**Calculated effective electron mass and band gap across crystals that contain antimony**

Calculations with vdW-DF-C09 in SIESTA supplied the effective electron mass and band gap shown here for 6 crystals that contain antimony. Relaxation of the structures had been done with PBE ahead of these runs. The mean atomic mass needs no calculation beyond the formula itself.

```
crystal       structure  mean atomic mass (u)  electron mass (mₑ)  band gap (eV)
NaSc3HgSb3As        R3m                 88.74               0.140           0.35
NaSc3HgSbAs3        R3m                 78.33               0.143           0.33
Al5GaSb5P            Pm                 70.37               0.108           0.45
Al5GaSb4AsP          Pm                 66.46               0.120           0.47
Al5GaSb3As2P         Pm                 62.56               0.092           0.53
Al5GaSb2As3P         Pm                 58.66               0.109           0.59
```

As a rule, though not always, the entries with a larger effective electron mass show a smaller band gap. Al5GaSb4AsP and Al5GaSb5P run against this tendency: Al5GaSb4AsP has the larger effective electron mass of the two (0.120 mₑ against 0.108 mₑ), yet its band gap is larger (0.47 eV against 0.45 eV).

At 0.143 mₑ, the effective electron mass of NaSc3HgSbAs3 is the largest listed. Al5GaSb3As2P sits at the other end with 0.092 mₑ. Al5GaSb5P and Al5GaSb2As3P have nearly the same effective electron mass (0.108 mₑ and 0.109 mₑ) but clearly different band gap: 0.45 eV against 0.59 eV.